This table covers 16 films with (11-20) faces. For each, it gives the ionisation energy, band gap and electron affinity. We calculated them with rSCAN in VASP. These calculations start from structures relaxed beforehand with r2SCAN.

```
crystal	crystal structure	film	ionisation energy (eV)	band gap (eV)	electron affinity (eV)
NaSbO3(11-20)	R-3	10.7 Å	7.399	2.7	4.7
Mg3Se2S(11-20)	P3m1	8.3 Å	6.548	3.4	3.1
Zn2BeS3(11-20)	P3m1	7.3 Å	6.542	3.5	3.0
GaAlN2(11-20)	P3m1	6.3 Å	6.099	2.6	3.5
NaYS2(11-20)	R-3m	3.9 Å	5.909	3.5	2.4
GaInP2(11-20)	R3m	4.0 Å	5.811	2.2	3.7
HgCdTe2(11-20)	P3m1	6.9 Å	5.571	1.7	3.9
AlBN2(11-20)	R3m	5.7 Å	5.571	3.1	2.4
InAlSb2(11-20)	P3m1	4.5 Å	5.455	1.7	3.8
Al4GaSb2As3(11-20)	R3m	8.3 Å	5.334	1.2	4.2
B2PN(11-20)	R3m	7.2 Å	5.262	0.5	4.7
NaBiS2(11-20)	R-3m	12.2 Å	5.029	2.0	3.0
ScAlN2(11-20)	R3m	8.2 Å	4.358	2.2	2.2
CsLiS(11-20)	P6_3/mmc	8.5 Å	3.847	2.5	1.3
ZrSiC2(11-20)	R3m	9.9 Å	3.741	0.9	2.8
Ca2BrN(11-20)	R-3m	3.7 Å	3.080	1.4	1.7
```

NaSbO3(11-20) has the highest ionisation energy in the table, 7.399 eV. Ca2BrN(11-20) has the lowest, 3.080 eV. Crystals with a larger band gap mostly have a higher ionisation energy as well. An exception is CsLiS(11-20). Its band gap of 2.5 eV is larger than the 1.7 eV of HgCdTe2(11-20). Its ionisation energy of 3.847 eV is lower than the 5.571 eV of HgCdTe2(11-20).